The values of maximum zone-centre phonon frequency without LO shift, bulk modulus and lattice thermal conductivity at 300 K shown here for 6 crystals of space group R3m come from r2SCAN calculations carried out in VASP.

| crystal | max. phonon at Γ, no LO shift (cm⁻¹) | bulk modulus (GPa) | lattice thermal conductivity at 300 K (W/(m K)) |
|---|---|---|---|
| MgTe | 271.9 | 37.9 | 14.6 |
| InAlSb2 | 311.4 | 48.8 | 18.2 |
| GaAlSb2 | 321.8 | 54.6 | 41.4 |
| GaAlAs2 | 363.9 | 74.3 | 42.9 |
| GaAlP2 | 443.3 | 89.8 | 54.7 |
| AlN | 875.5 | 212.5 | 228.2 |

In this set, MgTe has the lowest bulk modulus, at 37.9 GPa, and AlN the highest bulk modulus, at 212.5 GPa. Sorting the crystals by bulk modulus gives exactly the same order as sorting them by lattice thermal conductivity at 300 K, with no exceptions. In GaAlP2 89.8 GPa, GaAlAs2 74.3 GPa, GaAlSb2 54.6 GPa, where only one element moves down its group of the periodic table, the bulk modulus goes down each time.